## Band gaps for a set of crystals that contain hydrogen

Calculations with HSEsol in VASP have given us the band gaps of 9 crystals that contain hydrogen, which are set out in the table below. We took the crystal structures as relaxed earlier with r2SCAN. The mean atomic mass in the table is not a result of the calculations but follows directly from the formula.

```
crystal     structure  band gap (eV)  mean atomic mass (u)
Ca2HgH6        I4/mmm           0.00                 31.87
VH          rock salt           0.00                 25.98
Ca2CdH6        I4/mmm           0.56                 22.07
Ca2ZnH6        I4/mmm           1.55                 16.84
IrHS2             R3m           2.44                 64.34
ScGe3H3O6         R3m           2.95                 27.84
TaHO3            R-3c           3.80                 45.99
MnH4BrClO2         Cm           4.55                 22.92
MnH4Cl2O2        C2/m           4.89                 17.99
```

Knowing the band gap of a crystal in this table tells us little about its mean atomic mass. If we group together the 4 crystals that contain oxygen, their mean band gap comes to 4.05 eV, while the other crystals average 0.91 eV. Along Ca2ZnH6 1.55 eV, Ca2CdH6 0.56 eV, Ca2HgH6 0.00 eV, where only one element is replaced by the next one down its group, each step brings a drop in the band gap. The calculations do not establish that all of these crystals can be made, and some of them are purely hypothetical.